We report here the surface energy and band gap of 19 films that contain oxygen, as calculated at the PBEsol level in the unnamed code.

```
crystal,crystal structure,film,surface energy (J/m²),band gap (eV)
K2O(110),antifluorite,11.2 Å,0.4,1.17
Ag2O(111),Pn-3m,5.4 Å,0.6,0.73
AlBiO3(11-20),R3c,5.4 Å,0.8,2.33
MgZn4O5(110),I4/mmm,4.3 Å,0.8,1.10
CoAs2O6(10-11),P-31m,9.1 Å,0.9,0.32
Mg3ZnO4(110),P4/mmm,8.5 Å,0.9,2.44
Y2BiO2(101),I4/mmm,11.1 Å,1.0,0.00
KLaTi2O6(100),I-42m,8.2 Å,1.0,2.34
GaBiTeO6(11-20),P312,10.4 Å,1.1,2.05
LaTaO4(010),C2/c,17.1 Å,1.2,3.76
CuScO2(11-20),R-3m,4.8 Å,1.2,2.08
NbWO4(010),Cmmm,10.6 Å,1.3,0.00
In2O3(11-20),R-3c,8.3 Å,1.4,0.72
HfSiO4(110),I4_1/amd,4.7 Å,1.4,4.02
ScTaO4(110),P2/c,11.0 Å,1.5,3.38
Al2O3(11-20),R3m,9.0 Å,1.6,3.36
Ca2PtO4(100),Pbam,8.6 Å,1.9,0.33
SiO2(100),Pna2_1,12.7 Å,2.0,2.41
Mo2O3(11-20),R-3c,9.3 Å,2.1,0.00
```

With band gaps of 2.44 eV and 2.41 eV, Mg3ZnO4(110) and SiO2(100) are nearly matched, but the surface energy of Mg3ZnO4(110) is 0.9 J/m² and that of SiO2(100) is 2.0 J/m². For the crystals in the table, the band gap and the surface energy appear to be unrelated.